For 11 crystals of space group R-3, the band gaps were calculated with FLEUR MaX-R8.1 at the PBEsol level. The results are given in the table. The crystal structures had been relaxed beforehand with PBE. Unlike the other quantities, the mean atomic mass follows from the composition alone and was not obtained from the calculations.

| crystal | band gap (eV) | mean atomic mass (u) |
|---|---|---|
| C | 3.357 | 12.01 |
| MgTiO3 | 3.532 | 24.03 |
| Al3GaO6 | 4.538 | 24.67 |
| ZnSiO3 | 3.513 | 28.29 |
| TiVO3 | 0.000 | 29.36 |
| ZnGeO3 | 2.050 | 37.20 |
| Cr2S3 | 0.260 | 40.03 |
| Na2TaNbO6 | 2.232 | 41.58 |
| La2AlNiO6 | 0.000 | 45.95 |
| ZnSnO3 | 1.214 | 46.42 |
| La2AlRuO6 | 0.000 | 50.19 |

A tendency is observed for the band gap to be smaller where the mean atomic mass is higher. Not every pair fits. For Na2TaNbO6 the mean atomic mass is 41.58 u and the band gap is 2.232 eV. For TiVO3 they are 29.36 u and 0.000 eV. The band gap of Na2TaNbO6 is larger, although its mean atomic mass is higher. A further exception is observed for Al3GaO6 and C: the mean atomic mass of Al3GaO6 is higher (24.67 u against 12.01 u), but its band gap is larger than that of C (4.538 eV against 3.357 eV). Along the series ZnSiO3 3.513 eV, ZnGeO3 2.050 eV, ZnSnO3 1.214 eV, obtained by replacing one element with its heavier group homologues, a steady fall in the band gap is observed.